**Crystals that contain arsenic compared by band gap, bulk modulus, estimated Vickers hardness and Debye temperature**

Here we turn to 8 crystals that contain arsenic. Their band gap, bulk modulus, estimated Vickers hardness and Debye temperature, as calculated with r2SCAN in the unnamed plane-wave code, are listed in the table that follows.

```
crystal        structure  band gap (eV)  bulk modulus (GPa)  estimated Vickers hardness (GPa)  elastic Debye temperature (K)
AlGaAsP       I2_12_12_1            1.8               81.42                                 8                         425.67
Ga4SbAsP2             Cm            0.5               72.26                                 7                         362.13
GaAs            wurtzite            1.0               72.18                                 7                         347.84
Al4SbAsP2             Pm            0.9               75.05                                 7                         423.89
Al4SbAs2P           P3m1            1.0               71.88                                 6                         390.41
Al3SbAs2            P3m1            1.1               67.10                                 6                         360.64
Al5Ga3Sb4As4          Cm            0.4               57.73                                 5                         310.44
In6SbAs5            P3m1            0.0               54.44                                 4                         234.16
```

On the whole, crystals with a larger band gap also tend to have a higher Debye temperature, although the trend is not without exceptions. Looking closely, Al3SbAs2 and Al4SbAsP2 do not fit the pattern. The band gap is 1.1 eV for Al3SbAs2 and 0.9 eV for Al4SbAsP2, while the Debye temperature is 360.64 K for Al3SbAs2 and 423.89 K for Al4SbAsP2, so the Debye temperature of Al3SbAs2 is lower. Splitting the table into the 5 crystals that contain aluminium and those that do not, we find mean values of the band gap of 1.0 eV and 0.5 eV respectively. Calculations of this kind do not tell us whether all of these crystals can actually be made, and some of them exist only on paper.